# Calculated degree of spin polarisation near the Fermi level, density of states near the Fermi level and maximum atomic spin moment for crystals of two elements

Let us work through a set of 15 crystals of two elements. Their degree of spin polarisation near the Fermi level, density of states near the Fermi level and maximum atomic spin moment were calculated with FLEUR at the WC level and are listed below. The structures used here were relaxed beforehand with PBE. The mean atomic mass needs no calculation of the electronic structure. The formula is enough to give it.

```json
[
  {"crystal": "GdY", "structure": "R-3m", "degree of spin polarisation (%)": 21, "mean atomic mass (u)": 123, "DOS within 0.2 eV of the Fermi level (states/eV per atom)": 1.833, "max. spin moment of an atom (μB)": 7.1},
  {"crystal": "GdCo5", "structure": "P6/mmm", "degree of spin polarisation (%)": 77, "mean atomic mass (u)": 75, "DOS within 0.2 eV of the Fermi level (states/eV per atom)": 1.671, "max. spin moment of an atom (μB)": 6.8},
  {"crystal": "CrSe", "structure": "NiAs type", "degree of spin polarisation (%)": 37, "mean atomic mass (u)": 65, "DOS within 0.2 eV of the Fermi level (states/eV per atom)": 0.594, "max. spin moment of an atom (μB)": 3.5},
  {"crystal": "MnNi3", "structure": "Cu3Au type", "degree of spin polarisation (%)": 7, "mean atomic mass (u)": 58, "DOS within 0.2 eV of the Fermi level (states/eV per atom)": 1.084, "max. spin moment of an atom (μB)": 3.1},
  {"crystal": "FeNi", "structure": "R-3m", "degree of spin polarisation (%)": 57, "mean atomic mass (u)": 57, "DOS within 0.2 eV of the Fermi level (states/eV per atom)": 0.917, "max. spin moment of an atom (μB)": 2.5},
  {"crystal": "CrAs", "structure": "NiAs type", "degree of spin polarisation (%)": 28, "mean atomic mass (u)": 63, "DOS within 0.2 eV of the Fermi level (states/eV per atom)": 0.605, "max. spin moment of an atom (μB)": 2.4},
  {"crystal": "CoPt", "structure": "P4/mmm", "degree of spin polarisation (%)": 64, "mean atomic mass (u)": 127, "DOS within 0.2 eV of the Fermi level (states/eV per atom)": 1.152, "max. spin moment of an atom (μB)": 1.9},
  {"crystal": "CoCu", "structure": "WC type", "degree of spin polarisation (%)": 66, "mean atomic mass (u)": 61, "DOS within 0.2 eV of the Fermi level (states/eV per atom)": 1.023, "max. spin moment of an atom (μB)": 1.6},
  {"crystal": "Mg7Ti", "structure": "Fm-3m", "degree of spin polarisation (%)": 42, "mean atomic mass (u)": 27, "DOS within 0.2 eV of the Fermi level (states/eV per atom)": 0.598, "max. spin moment of an atom (μB)": 1.2},
  {"crystal": "Ni3Pt5", "structure": "Cmm2", "degree of spin polarisation (%)": 49, "mean atomic mass (u)": 144, "DOS within 0.2 eV of the Fermi level (states/eV per atom)": 1.614, "max. spin moment of an atom (μB)": 0.9},
  {"crystal": "ZrMn2", "structure": "cubic Laves", "degree of spin polarisation (%)": 39, "mean atomic mass (u)": 67, "DOS within 0.2 eV of the Fermi level (states/eV per atom)": 1.117, "max. spin moment of an atom (μB)": 0.8},
  {"crystal": "NiPd", "structure": "P4/mmm", "degree of spin polarisation (%)": 76, "mean atomic mass (u)": 83, "DOS within 0.2 eV of the Fermi level (states/eV per atom)": 1.690, "max. spin moment of an atom (μB)": 0.8},
  {"crystal": "CuRh2", "structure": "I4/mcm", "degree of spin polarisation (%)": 4, "mean atomic mass (u)": 90, "DOS within 0.2 eV of the Fermi level (states/eV per atom)": 1.529, "max. spin moment of an atom (μB)": 0.7},
  {"crystal": "Ce3Sn", "structure": "Cu3Au type", "degree of spin polarisation (%)": 39, "mean atomic mass (u)": 135, "DOS within 0.2 eV of the Fermi level (states/eV per atom)": 3.188, "max. spin moment of an atom (μB)": 0.7},
  {"crystal": "Ni7Cu", "structure": "Fm-3m", "degree of spin polarisation (%)": 74, "mean atomic mass (u)": 59, "DOS within 0.2 eV of the Fermi level (states/eV per atom)": 1.431, "max. spin moment of an atom (μB)": 0.6}
]
```

- The degree of spin polarisation near the Fermi level ranges from 4 % for CuRh2 up to 77 % for GdCo5.
- In this set of crystals, knowing the density of states near the Fermi level tells us little about the degree of spin polarisation near the Fermi level.
- Among the crystals, 3 contain cobalt. Their degree of spin polarisation near the Fermi level averages 69 %, and that of the other crystals averages 39 %.